Below are calculated values of the mean nearest-neighbour distance and maximum zone-centre phonon frequency without LO shift for 9 crystals of space group Fm-3m. The method is PBEsol, and the program is the unnamed code.

| crystal | mean nearest-neighbour distance (Å) | max. phonon at Γ, no LO shift (cm⁻¹) |
|---|---|---|
| Sr2ZrHfO6 | 2.2261 | 859 |
| MgSn2TeO6 | 2.1093 | 770 |
| La2HfFeS6 | 2.4309 | 497 |
| Y6Al2O | 2.5589 | 385 |
| Cs2TeCl6 | 2.8005 | 278 |
| AlIr7 | 2.7027 | 269 |
| Ag2SeBr6 | 2.7387 | 235 |
| InAg7 | 2.8965 | 174 |
| Na3Bi | 3.2917 | 156 |

Most crystals with a larger mean nearest-neighbour distance have a lower maximum zone-centre phonon frequency without LO shift. The rule is not strict. Sr2ZrHfO6 and MgSn2TeO6 go against this tendency. The mean nearest-neighbour distance of Sr2ZrHfO6 is larger, 2.2261 Å against 2.1093 Å. Yet its maximum zone-centre phonon frequency without LO shift is higher, 859 cm⁻¹ against 770 cm⁻¹. The mean nearest-neighbour distance is largest for Na3Bi, with 3.2917 Å. It is smallest for MgSn2TeO6, with 2.1093 Å.